We calculated the maximum gap near the Fermi level and maximum atomic spin moment of 13 point defects in crystals that contain potassium with HSE06, running the calculations in VASP 6.6.1. The table gathers the results. The geometry of each crystal comes from an earlier relaxation with PBEsol, a separate method.

| crystal | crystal structure | defect | max. gap near the Fermi level (eV) | max. spin moment of an atom (μB) |
|---|---|---|---|---|
| K6MnSe4 | P6_3mc | Se vacancy (7-fold site), cell of 43 atoms | 1.466 | 4.4 |
| K6ZnS4 | P6_3mc | 12.5% As | 1.606 | 0.4 |
| KCrAs2S7 | C2 | Te-doped, cell of 33 atoms | 2.033 | 2.9 |
| KLaTi2O6 | P4/mmm | 16.7% N | 1.364 | 0.6 |
| K2MnS2 | Ibam | 25% Ba | 1.700 | 4.1 |
| RbKIBr | P4/mmm | Br vacancy, cell of 31 atoms | 4.176 | 0.0 |
| CsKMnH6 | F-43m | Cs vacancy, cell of 35 atoms | 4.145 | 3.2 |
| K3Sb | Fm-3m | K vacancy (next to 8 K), cell of 31 atoms | 1.260 | 0.1 |
| K2BrCl | P4/mmm | Cl vacancy, cell of 31 atoms | 4.603 | 0.0 |
| KInTe2 | I4/mcm | Pb-doped, cell of 32 atoms | 0.684 | 0.1 |
| K3ZnH5 | I4/mcm | Zn vacancy, cell of 35 atoms | 2.905 | 0.0 |
| K4ZnAsP | R3m | Li-doped, cell of 28 atoms | 0.966 | 0.2 |
| K3BaSe2Cl | P4/mmm | K interstitial, cell of 29 atoms | 1.093 | 0.0 |

Plotting maximum atomic spin moment against maximum gap near the Fermi level for these crystals would give no clear trend. Compare the Br vacancy in RbKIBr and the Cs vacancy in CsKMnH6. Their maximum gap near the Fermi level is almost identical (4.176 eV and 4.145 eV), while their maximum atomic spin moment differs clearly (0.0 μB and 3.2 μB).